Density and volume per atom computed for a set of crystals of three elements

For 16 crystals of three elements, the density and volume per atom were calculated with PBEsol in GPAW 26.7.0 and are given in the table. Unlike the other columns, the mean atomic mass is not calculated but taken from the formula.

```
crystal                     density (g/cm³)  volume per atom (Å³)  mean atomic mass (u)
Al3GaS6 (Cm)                          3.048                18.689                    34
Mg4TeSe3 (P-43m)                      3.445                27.818                    58
CsTiCl3 (cubic perovskite)            3.814                25.000                    57
Si5Ge3C4 (P3m1)                       3.965                14.184                    34
K2Ga3Cd3 (R3m)                        5.560                23.319                    78
NbInS2 (P-6m2)                        5.643                20.000                    68
Sr2HgH6 (I4/mmm)                      5.644                12.483                    42
LaNi2Si2 (I4/mmm)                     6.516                15.925                    62
ScNi2Ge2 (I4/mmm)                     6.955                14.688                    62
AlBiO3 (P6_3/mmc)                     7.353                12.825                    57
Sn2Pb3Se5 (C2/m)                      7.577                27.479                   125
Nb6AlGa (P-4m2)                       8.061                16.844                    82
Ti2PbC (P6_3/mmc)                     8.611                15.184                    79
Re4As6S3 (R3m)                        8.926                18.469                    99
Ta2Si3Ge (C2)                         9.688                14.821                    86
Hf3SnO8 (Cmmm)                       10.055                10.764                    65
```

Of all entries, Hf3SnO8 has the highest density (10.055 g/cm³) and Al3GaS6 the lowest density (3.048 g/cm³). A higher density mostly goes with a higher mean atomic mass in this table. AlBiO3 has a higher density than K2Ga3Cd3, 7.353 g/cm³ against 5.560 g/cm³. Its mean atomic mass is nevertheless lower, 57 u against 78 u. The atoms of K2Ga3Cd3 are heavier on average, yet it is the less dense of the two. Its atoms take up more room, with a volume per atom of 23.319 Å³ against 12.825 Å³ for AlBiO3. Density is mean atomic mass divided by volume per atom. The larger volume therefore accounts for the difference. The tendency likewise fails for Hf3SnO8 and Sn2Pb3Se5. With 10.055 g/cm³, Hf3SnO8 exceeds Sn2Pb3Se5 (7.577 g/cm³) in density, yet the mean atomic mass of Hf3SnO8 (65 u) is lower than that of Sn2Pb3Se5 (125 u). Sn2Pb3Se5 and Hf3SnO8 differ in both mean atomic mass and volume per atom. Sn2Pb3Se5 has the heavier atoms. Its volume per atom, 27.479 Å³ against 10.764 Å³, is also larger. The volume difference is the larger effect, so Sn2Pb3Se5 is the less dense crystal.